**A look at crystals of two elements through their Fermi velocity and density of states near the Fermi level**

Using Quantum ESPRESSO 7.5 and the RPBE method, we computed the Fermi velocity and density of states near the Fermi level for 16 crystals of two elements, and the table gathers them in one place. These calculations start from structures that had already been relaxed, using PBE rather than the method applied here. One column is different in kind: the mean atomic mass is simply worked out from the formula of each crystal.

| crystal | mean Fermi velocity (×10⁵ m/s) | DOS within 0.2 eV of the Fermi level (states/eV per atom) | mean atomic mass (u) |
|---|---|---|---|
| TaW (Cmmm) | 6.24 | 0.77 | 182.4 |
| FeSe (wurtzite) | 1.30 | 1.84 | 67.4 |
| Si3C (P3m1) | 4.78 | 0.21 | 24.1 |
| ZnPb (CsCl type) | 12.06 | 0.48 | 136.3 |
| FeSe (rock salt) | 2.41 | 1.84 | 67.4 |
| VN (NiAs type) | 2.71 | 0.50 | 32.5 |
| HfN (rock salt) | 10.67 | 0.31 | 96.2 |
| ScSb (rock salt) | 6.57 | 0.18 | 83.4 |
| InSi (wurtzite) | 6.87 | 0.53 | 71.5 |
| ZrCu (Cmcm) | 2.28 | 1.00 | 77.4 |
| Ga2Cu (CdI2 type) | 10.51 | 0.28 | 67.7 |
| Pt2Si (I4/mmm) | 10.38 | 0.25 | 139.4 |
| Co2Cu (CdI2 type) | 4.13 | 0.67 | 60.5 |
| ZrCu (CsCl type) | 2.78 | 1.45 | 77.4 |
| FeSe (NiAs type) | 2.82 | 1.06 | 67.4 |
| VN (wurtzite) | 2.17 | 0.51 | 32.5 |

Of the crystals in the table, 3 contain selenium. Their mean density of states near the Fermi level is 1.58 states/eV per atom, against 0.55 states/eV per atom for the others. There is a general tendency in the table for a higher Fermi velocity to go along with a lower density of states near the Fermi level. Compare ZnPb and ScSb: the Fermi velocity is higher for ZnPb (12.06 ×10⁵ m/s, against 6.57 ×10⁵ m/s), while the density of states near the Fermi level is higher (0.48 states/eV per atom, against 0.18 states/eV per atom). Likewise, when FeSe (NiAs type) is compared with VN (wurtzite), the Fermi velocity is higher for FeSe (NiAs type) (2.82 ×10⁵ m/s, against 2.17 ×10⁵ m/s for VN (wurtzite)), but the density of states near the Fermi level of FeSe (NiAs type) is higher than that of VN (wurtzite), with 1.06 states/eV per atom against 0.51 states/eV per atom.